## Crystals with the wurtzite structure: lattice parameter c and longitudinal speed of sound

Each row holds one of 11 crystals with the wurtzite structure. The columns give the lattice parameter c and longitudinal speed of sound, calculated with PBEsol in GPAW.

| crystal | c (Å) | longitudinal speed of sound (km/s) |
|---|---|---|
| SnC | 5.8105 | 6.13 |
| SiSn | 6.9601 | 5.00 |
| InP | 6.8034 | 4.81 |
| CdO | 5.6543 | 4.34 |
| CdS | 6.7030 | 4.19 |
| ZnTe | 7.0296 | 3.79 |
| MgTe | 7.4080 | 3.68 |
| CdSe | 7.0119 | 3.56 |
| HgS | 6.8002 | 3.26 |
| CdTe | 7.4935 | 3.22 |
| HgTe | 7.5432 | 2.76 |

SnC has the highest longitudinal speed of sound, with 6.13 km/s. HgTe has the lowest, with 2.76 km/s. As a rule, a larger lattice parameter c comes with a lower longitudinal speed of sound. The trend is clear but not strict. SiSn and CdS form an exception. The lattice parameter c of SiSn is 6.9601 Å, against 6.7030 Å for CdS. The longitudinal speed of sound of SiSn is 5.00 km/s, which is higher than the 4.19 km/s of CdS. The 4 crystals that contain tellurium have a mean longitudinal speed of sound of 3.36 km/s. The other crystals have a mean of 4.47 km/s.